### Crystals of space group P-6m2 compared by maximum zone-centre phonon frequency without LO shift, density of states near the Fermi level and lattice parameter a

None of the numbers in this table were measured. They are the maximum zone-centre phonon frequency without LO shift, density of states near the Fermi level and lattice parameter a of 6 crystals of space group P-6m2, computed with optB88-vdW in SIESTA 5.4.2.

| crystal | max. phonon at Γ, no LO shift (cm⁻¹) | DOS within 0.2 eV of the Fermi level (states/eV per atom) | a (Å) |
|---|---|---|---|
| TaNbC2 | 672.1 | 0.84 | 3.0634 |
| TaCrS4 | 447.2 | 0.45 | 3.2239 |
| TaWN2 | 543.1 | 0.44 | 2.9201 |
| TaMoS4 | 433.8 | 0.41 | 3.2766 |
| TaNbP2 | 390.7 | 0.22 | 3.3417 |
| TaNbN2 | 604.2 | 0.07 | 2.9613 |

The highest maximum zone-centre phonon frequency without LO shift belongs to TaNbC2 (672.1 cm⁻¹), while TaNbP2 has the lowest (390.7 cm⁻¹). As a rule of thumb, the maximum zone-centre phonon frequency without LO shift runs against the lattice parameter a here. A crystal whose lattice parameter a is larger mostly has a maximum zone-centre phonon frequency without LO shift that is lower. One exception is TaNbC2. Its lattice parameter a of 3.0634 Å is larger than the 2.9201 Å of TaWN2, but its maximum zone-centre phonon frequency without LO shift, at 672.1 cm⁻¹, is higher than that of TaWN2, at 543.1 cm⁻¹.